The table below lists the band gap and mean nearest-neighbour distance of 10 crystals of space group R3m, calculated with MS2 in GPAW 26.7.0.

| crystal | band gap (eV) | mean nearest-neighbour distance (Å) |
|---|---|---|
| KNbS3 | 0.65 | 2.50 |
| B2PN | 0.78 | 1.69 |
| RbClO3 | 5.69 | 1.82 |
| NaCNO | 4.82 | 1.50 |
| Ni2Cu3AgSn2 | 0.00 | 2.56 |
| AlInP2 | 1.67 | 2.41 |
| KNbO3 | 2.66 | 2.06 |
| Hg2TeSe | 0.00 | 2.71 |
| Ge4TeSe3 | 0.16 | 2.67 |
| Al2PN | 0.00 | 2.03 |

Crystals with a larger mean nearest-neighbour distance mostly have a smaller band gap, though not in every case. One exception: KNbS3 has the larger mean nearest-neighbour distance (2.50 Å against 2.03 Å for Al2PN), yet its band gap (0.65 eV) is larger than that of Al2PN (0.00 eV). Averaged over the 3 crystals that contain oxygen, the band gap is 4.39 eV, against 0.47 eV for the rest. Similar mean nearest-neighbour distance does not guarantee similar band gap: KNbO3 (2.06 Å, 2.66 eV) and Al2PN (2.03 Å, 0.00 eV) are a case in point.